### Volume per atom and band gap of crystals of space group I-42d

For this table we took 14 crystals of space group I-42d and ran LDA calculations in VASP to get their volume per atom and band gap. The mean atomic mass in the table was not a calculated result. It followed directly from the formula.

```
crystal   mean atomic mass (u)  volume per atom (Å³)  band gap (eV)
CaGeH2O4                    22                 9.857           4.17
BeSiN2                      16                 8.181           3.46
MgSiN2                      20                10.403           3.37
SiS2                        31                20.773           2.63
AgPN2                       42                10.623           2.11
GeS2                        46                21.966           2.08
CuBS2                       35                13.483           1.64
TiZnN2                      35                11.529           1.56
SnS2                        61                25.136           1.45
B2CS                        16                 8.560           1.20
MgSiP2                      29                20.373           1.13
Mg2SO                       24                16.716           1.12
MgGeAs2                     62                24.064           0.73
ZnSiSb2                     84                26.556           0.51
```

Looking down the volume per atom column, ZnSiSb2 came out on top with 26.556 Å³, while BeSiN2 was at the other end with 8.181 Å³. As a tendency rather than a strict rule, the crystals with the higher mean atomic masses also had the larger volumes per atom.

Take AgPN2 and MgSiP2. AgPN2 had a higher mean atomic mass (42 u vs. 29 u) but a smaller volume per atom (10.623 Å³ vs. 20.373 Å³), which went against the trend. Going down the group in the series SiS2 20.773 Å³, GeS2 21.966 Å³, SnS2 25.136 Å³, the volume per atom rose at every step. When we split the table, the 4 crystals that contain nitrogen averaged a volume per atom of 10.184 Å³ and the rest one of 18.748 Å³. LDA usually gives volumes slightly smaller than measured, and so densities slightly too high.